# Computed volume per atom and formation energy for a set of crystals of three elements

The table contains 10 crystals of three elements. For each crystal it shows the volume per atom and formation energy, calculated with PBEsol in VASP 6.6.1.

```json
[
  {"crystal": "Hf2In2O7", "structure": "C2/m", "volume per atom (Å³)": 14.949, "formation energy (eV/atom)": -2.58},
  {"crystal": "Li3PO4", "structure": "I4/mmm", "volume per atom (Å³)": 7.576, "formation energy (eV/atom)": -2.04},
  {"crystal": "MnAgF3", "structure": "cubic perovskite", "volume per atom (Å³)": 13.498, "formation energy (eV/atom)": -1.65},
  {"crystal": "Ta2NbP3", "structure": "Amm2", "volume per atom (Å³)": 15.519, "formation energy (eV/atom)": -1.04},
  {"crystal": "Si2SnN4", "structure": "Pm", "volume per atom (Å³)": 12.186, "formation energy (eV/atom)": -0.67},
  {"crystal": "Cd4TeS3", "structure": "P3m1", "volume per atom (Å³)": 26.971, "formation energy (eV/atom)": -0.52},
  {"crystal": "IrRu3Se8", "structure": "R-3", "volume per atom (Å³)": 17.391, "formation energy (eV/atom)": -0.45},
  {"crystal": "Co4Si3Ge", "structure": "Im-3m", "volume per atom (Å³)": 10.826, "formation energy (eV/atom)": -0.40},
  {"crystal": "Ge2SnN4", "structure": "R3m", "volume per atom (Å³)": 11.069, "formation energy (eV/atom)": -0.03},
  {"crystal": "Si7Ge4Pb", "structure": "Cm", "volume per atom (Å³)": 22.172, "formation energy (eV/atom)": 0.12}
]
```

Of all crystals in the table, Si7Ge4Pb has the highest formation energy and Hf2In2O7 the lowest. For these crystals, the volume per atom and the formation energy are not related in any obvious way. For the 3 crystals that contain germanium, the mean formation energy is -0.10 eV/atom, compared with -1.28 eV/atom for the others.